**Films that contain zinc: ionisation energy, electron affinity and band gap**

Below are 12 films that contain zinc with their ionisation energy, electron affinity and band gap, each calculated with PBEsol using GPAW. The structures were relaxed beforehand with PBE.

<table>
<tr><th>crystal</th><th>crystal structure</th><th>film</th><th>ionisation energy (eV)</th><th>electron affinity (eV)</th><th>band gap (eV)</th></tr>
<tr><td>MgZnF4(100)</td><td>Cmmm</td><td>10.1 Å</td><td>8.752</td><td>4.7</td><td>4.036</td></tr>
<tr><td>ZnWO4(001)</td><td>P2/c</td><td>7.5 Å</td><td>7.607</td><td>5.0</td><td>2.564</td></tr>
<tr><td>ZnS(10-10)</td><td>wurtzite</td><td>10.0 Å</td><td>6.042</td><td>3.9</td><td>2.145</td></tr>
<tr><td>ZnCdSeS(11-20)</td><td>P3m1</td><td>8.2 Å</td><td>5.921</td><td>4.2</td><td>1.740</td></tr>
<tr><td>MgZnO2(11-20)</td><td>P3m1</td><td>6.6 Å</td><td>5.916</td><td>3.8</td><td>2.147</td></tr>
<tr><td>ZnCdSe2(11-20)</td><td>P3m1</td><td>6.3 Å</td><td>5.900</td><td>4.1</td><td>1.835</td></tr>
<tr><td>Zn3Se2S(11-20)</td><td>P3m1</td><td>8.0 Å</td><td>5.884</td><td>3.9</td><td>1.993</td></tr>
<tr><td>MgZn2Te3(11-20)</td><td>P3m1</td><td>8.9 Å</td><td>5.471</td><td>3.6</td><td>1.892</td></tr>
<tr><td>HgZnTe2(11-20)</td><td>P3m1</td><td>9.0 Å</td><td>5.303</td><td>4.1</td><td>1.210</td></tr>
<tr><td>ZnTe(110)</td><td>zinc blende</td><td>6.5 Å</td><td>5.296</td><td>3.6</td><td>1.738</td></tr>
<tr><td>Zn3Te2S(010)</td><td>Cm</td><td>12.6 Å</td><td>5.279</td><td>3.9</td><td>1.373</td></tr>
<tr><td>ZnHgBiBr(11-20)</td><td>P3m1</td><td>7.0 Å</td><td>4.738</td><td>4.1</td><td>0.651</td></tr>
</table>

The band gap ranges from 0.651 eV for ZnHgBiBr(11-20) to 4.036 eV for MgZnF4(100). Crystals with a larger band gap mostly have a higher ionisation energy. Compare Zn3Se2S(11-20) and ZnCdSeS(11-20): the band gap is 1.993 eV against 1.740 eV, the ionisation energy 5.884 eV against 5.921 eV, so Zn3Se2S(11-20) combines a larger band gap with an ionisation energy that is lower. The 3 crystals that contain magnesium have a mean band gap of 2.692 eV, the others one of 1.694 eV.